# Calculated density, product of resistivity and mean free path, Drude plasma energy and volume per atom: elemental crystals

This table covers 6 elemental crystals. For each crystal it gives density, product of resistivity and mean free path, Drude plasma energy and volume per atom, as calculated with vdW-DF-cx in SIESTA 5.4.2.

```
crystal,structure,density (g/cm³),resistivity × mean free path (×10⁻¹⁶ Ω m²),Drude plasma energy (eV),volume per atom (Å³)
Ti,hcp,4.705,11.49,3.9,16.9
Hf,hcp,13.621,13.71,4.2,21.8
Ca,fcc,1.669,11.22,4.5,39.9
Pd,fcc,12.100,4.19,7.3,14.6
Cu,fcc,9.190,6.55,9.3,11.5
In,hcp,7.147,7.81,9.7,26.7
```

At 13.71 ×10⁻¹⁶ Ω m², Hf has the largest product of resistivity and mean free path in the table. At the other end stands Pd, with 4.19 ×10⁻¹⁶ Ω m². Where the Drude plasma energy is higher, the product of resistivity and mean free path is usually smaller. The tendency fails for In and Pd. The Drude plasma energy is 9.7 eV for In and 7.3 eV for Pd. The product of resistivity and mean free path is 7.81 ×10⁻¹⁶ Ω m² for In and 4.19 ×10⁻¹⁶ Ω m² for Pd, so that of In is larger. The mean product of resistivity and mean free path is 11.00 ×10⁻¹⁶ Ω m² for crystals that have the hcp structure. There are 3 of them. The remaining crystals average 7.32 ×10⁻¹⁶ Ω m².